### Point defects in crystals that contain oxygen and their defect formation energy and maximum atomic spin moment

Calculated values of defect formation energy and maximum atomic spin moment are reported here for 11 point defects in crystals that contain oxygen. They were obtained with the unnamed plane-wave code at the r2SCAN level.

\begin{tabular}{lrrrr}
\hline
crystal & crystal structure & defect & defect formation energy (eV) & max. spin moment of an atom (μB) \\
\hline
ZrHfTi2O8 & Cm & Ti vacancy (site 1 of 2), cell of 35 atoms & 16.791 & 1.20 \\
ZrTi2Pb3O9 & Pmm2 & Ti vacancy, cell of 29 atoms & 14.481 & 0.88 \\
ZrO2 & P4\_2/nmc & Zr vacancy, cell of 47 atoms & 17.016 & 0.75 \\
Mg2V2O7 & C2/m & O vacancy (4-fold site), cell of 32 atoms & 4.360 & 0.63 \\
ScAlO3 & R3c & Sc vacancy, cell of 39 atoms & 13.664 & 0.61 \\
PdN2O6 & – & N vacancy, sheet, cell of 35 atoms & 1.976 & 0.30 \\
ZnCd3O4 & P-43m & Cd vacancy, cell of 31 atoms & 5.401 & 0.28 \\
Mg5ZnO6 & Cm & Mg vacancy (site 5 of 5), cell of 35 atoms & 8.758 & 0.18 \\
Zn2SnO4 & spinel & Zn vacancy, cell of 27 atoms & 6.387 & 0.18 \\
GaCuO2 & P6\_3/mmc & Cu vacancy, cell of 31 atoms & 1.171 & 0.16 \\
ZnRh2O4 & spinel & Rh vacancy, cell of 55 atoms & 1.984 & 0.09 \\
\hline
\end{tabular}

- As a rule, though not in every case, the defect formation energy is higher for crystals whose maximum atomic spin moment is larger.
- The O vacancy in Mg2V2O7 and the Mg vacancy in Mg5ZnO6 depart from this trend: the O vacancy in Mg2V2O7 has the larger maximum atomic spin moment (0.63 μB against 0.18 μB), yet its defect formation energy is lower (4.360 eV against 8.758 eV).
- The N vacancy in PdN2O6 and the Zn vacancy in Zn2SnO4 also run counter to the trend: although the maximum atomic spin moment of the N vacancy in PdN2O6 is larger (0.30 μB compared with 0.18 μB), its defect formation energy, at 1.976 eV, is lower than that of the Zn vacancy in Zn2SnO4, at 6.387 eV.
- The 3 crystals that contain zirconium have a mean maximum atomic spin moment of 0.94 μB, compared with 0.30 μB for the remainder.